Results for crystals of space group R3 that contain nitrogen: band gaps

For 10 crystals of space group R3 that contain nitrogen, the band gaps were computed with VASP 6.6.1 using r2SCAN. The values are collected in the table below. Geometries were taken from an earlier relaxation with PBEsol. The mean atomic mass is not a calculated result. It follows directly from the chemical formula.

```
crystal   mean atomic mass (u)  band gap (eV)
AlGa5N6                     38            2.7
Zr3Si3N8                    34            2.9
Zr3Ge3N8                    43            2.6
Hf3Si3N8                    52            3.2
SrHfC3N6                    35            4.0
Ta5NbN6                     90            0.0
Ge3Sn3N8                    49            1.1
Si3Pb3N8                    58            0.5
TaWMoN3                     84            0.0
Hf3Ge3N8                    62            2.7
```

Broadly speaking, band gap and mean atomic mass move in opposite directions: the crystals whose band gap is larger mostly show a lower mean atomic mass. A comparison of Hf3Si3N8 with AlGa5N6 runs the other way. With 3.2 eV against 2.7 eV, the band gap of Hf3Si3N8 is larger, while its mean atomic mass, 52 u against 38 u, is higher. Averaged over the 3 crystals that contain hafnium, the band gap is 3.3 eV, whereas the others average 1.4 eV.